We ran r2SCAN+D3(BJ) calculations in the unnamed code for 6 crystals of space group P-3m1 that contain oxygen. The table shows the resulting lattice parameter a and Poisson's ratio.

```
crystal     a (Å)  Poisson's ratio
Y2O3       3.6479           0.3414
LuInCu2O4  3.3553           0.3751
ScInCu2O4  3.2447           0.3658
GaInCu2O4  3.1177           0.3636
ScGaAu2O4  3.1003           0.3625
AlInCu2O4  3.0513           0.3532
```

The Poisson's ratio spans from 0.3414 for Y2O3 to 0.3751 for LuInCu2O4. The Poisson's ratio does not tell you much about the lattice parameter a here. We see no clear trend.